Listed are 10 point defects in crystals that contain tin with their change in volume per atom and maximum gap near the Fermi level, as calculated with HSE06 in the unnamed plane-wave code.

```
crystal       crystal structure                      defect  change in volume (%)  max. gap near the Fermi level (eV)
Sr4SnO6                    R-3c  Ga-doped, cell of 44 atoms                  −0.9                                 4.0
SnS2                      Fd-3m                    12.5% Si                  −3.1                                 1.9
BaSnO3         cubic perovskite                     4.17% S                   3.3                                 1.8
CdSnO3                     Pnma                    4.17% Se                   3.9                                 1.7
Ag2HgSnSe2S2                 C2                      25% Au                  −0.4                                 1.2
Cu2ZnSnSe4                  I-4  Mg-doped, cell of 40 atoms                  −0.8                                 0.9
Sn2Pb4Te5Se                P3m1  Ge-doped, cell of 36 atoms                  −0.4                                 0.9
ZnSnAs2                   I-42d  Si-doped, cell of 32 atoms                  −2.0                                 0.8
Ca3SnO                    Pm-3m  Ge-doped, cell of 40 atoms                  −0.8                                 0.4
SnPb3Se4                 Pmn2_1  Ge-doped, cell of 32 atoms                  −0.6                                 0.2
```

Across these crystals, the change in volume per atom gives no clear indication of the maximum gap near the Fermi level. Separating the 4 crystals that contain oxygen gives a mean maximum gap near the Fermi level of 2.0 eV for them and 1.0 eV for the rest. Of the crystals listed, Ga-doped Sr4SnO6 has the largest maximum gap near the Fermi level (4.0 eV) and Ge-doped SnPb3Se4 the smallest maximum gap near the Fermi level (0.2 eV).